**Crystals of space group R3m: density and volume per atom**

Below are the density and volume per atom of 7 crystals of space group R3m. They were calculated with MACE-MPA-0+D3(BJ). The program was MACE. Mean atomic mass comes directly from the formula. The calculations do not produce it.

| crystal | density (g/cm³) | mean atomic mass (u) | volume per atom (Å³) |
|---|---|---|---|
| ZnAl2S4 | 3.07 | 35 | 19.14 |
| ZnGa2S4 | 3.98 | 48 | 19.88 |
| ZnIn2S4 | 4.43 | 60 | 22.68 |
| GaAlSb2 | 4.90 | 85 | 28.82 |
| BiSb3Se6 | 6.52 | 105 | 26.71 |
| MoSe2 | 6.96 | 85 | 20.19 |
| Bi4Te3S3 | 7.39 | 131 | 29.56 |

The density ranges from 3.07 g/cm³ for ZnAl2S4 to 7.39 g/cm³ for Bi4Te3S3. In most cases, the crystal with the higher density also has the higher mean atomic mass.

MoSe2 and BiSb3Se6 form an exception. MoSe2 has the higher density of the two, with 6.96 g/cm³ against 6.52 g/cm³. Its mean atomic mass, however, is lower, with 85 u against 105 u. The atoms of BiSb3Se6 are heavier than those of MoSe2. Even so, BiSb3Se6 has the lower density. Its atoms take up more room: 26.71 Å³ per atom compared with 20.19 Å³. Density is mean atomic mass divided by volume per atom. The larger volume therefore accounts for the result. Going down the group in ZnAl2S4 3.07 g/cm³, ZnGa2S4 3.98 g/cm³, ZnIn2S4 4.43 g/cm³, the density increases step by step.